**Band gaps of crystals that contain sulfur**

For this exercise we computed the band gaps of 14 crystals that contain sulfur with revPBE, using Elk 10.4.9, and collected the results in the following table. The crystal structures used here had been relaxed beforehand with PBE. The mean atomic mass is included for comparison. It follows from the formula rather than from any calculation.

\begin{tabular}{lrrr}
\hline
crystal & structure & band gap (eV) & mean atomic mass (u) \\
\hline
NaLaSO & P4/nmm & 3.26 & 52 \\
KNa2PS4 & I-42m & 2.73 & 31 \\
KYS2 & R-3m & 2.44 & 48 \\
NaYS2 & R-3m & 2.38 & 44 \\
ZnS & P6\_3mc & 2.15 & 49 \\
YAgS2 & R-3m & 2.09 & 65 \\
LiYS2 & R-3m & 2.01 & 40 \\
LaAgSO & P4/nmm & 1.40 & 74 \\
KAg2PS4 & I-42m & 1.33 & 52 \\
ZnCdSeS & Pmm2 & 1.00 & 72 \\
ZnPbSeS & Pmm2 & 0.65 & 96 \\
Ge2TeS & P4/mmm & 0.00 & 76 \\
Cu2ZnSnS4 & I-42m & 0.00 & 55 \\
NaBiS2 & P4/mmm & 0.00 & 74 \\
\hline
\end{tabular}

Crystals with a larger band gap tend to have a lower mean atomic mass. Not every pair follows the trend. Compare NaLaSO and LiYS2: the band gap is 3.26 eV for NaLaSO and 2.01 eV for LiYS2, while the mean atomic mass is 52 u and 40 u, so here the mean atomic mass is higher for the crystal whose band gap is larger. Compare also LaAgSO with Cu2ZnSnS4. Although LaAgSO has the larger band gap, 1.40 eV as opposed to 0.00 eV, the mean atomic mass of LaAgSO is higher: 74 u against 55 u for Cu2ZnSnS4. Averaged over the 4 crystals that contain yttrium, the band gap comes to 2.23 eV, compared with 1.25 eV for the rest of the table. These results do not establish that every crystal listed can be made, and some of them exist only on paper.